## Films with (001) faces: surface energy and mean nearest-neighbour distance

None of the values in this table are measured. The surface energy and mean nearest-neighbour distance of these 9 films with (001) faces come from PET-OMat-S calculations carried out in UPET.

| crystal | crystal structure | film | surface energy (J/m²) | mean nearest-neighbour distance (Å) |
|---|---|---|---|---|
| Cu(001) | fcc | 5.3 Å | 1.62 | 2.5322 |
| CoNiSiGe(001) | P2_1 | 9.0 Å | 1.32 | 2.2897 |
| TiN(001) | rock salt | 6.3 Å | 1.09 | 2.0733 |
| MgO(001) | rock salt | 17.0 Å | 0.88 | 2.1242 |
| MnCrAlSb(001) | P2_1 | 9.9 Å | 0.82 | 2.6169 |
| AuSn4(001) | Ccce | 9.8 Å | 0.41 | 2.8131 |
| GaAs(001) | Pa-3 | 3.5 Å | 0.25 | 2.4330 |
| PbTe(001) | rock salt | 9.7 Å | 0.17 | 3.1919 |
| Te(001) | Pm-3m | 16.0 Å | 0.11 | 3.1700 |

Compare surface energy and mean nearest-neighbour distance and you find that the higher the surface energy, the smaller the mean nearest-neighbour distance, in most but not all cases. A counterexample is Cu(001), which has a higher surface energy than MgO(001) (1.62 J/m² against 0.88 J/m²) and still a mean nearest-neighbour distance that is larger (2.5322 Å against 2.1242 Å). The same thing happens for MnCrAlSb(001) and GaAs(001). Although MnCrAlSb(001) has the higher surface energy of the two (0.82 J/m² compared with 0.25 J/m²), its mean nearest-neighbour distance (2.6169 Å) is larger than that of GaAs(001) (2.4330 Å). Of all the crystals listed, PbTe(001) has the largest mean nearest-neighbour distance (3.1919 Å) and TiN(001) the smallest (2.0733 Å).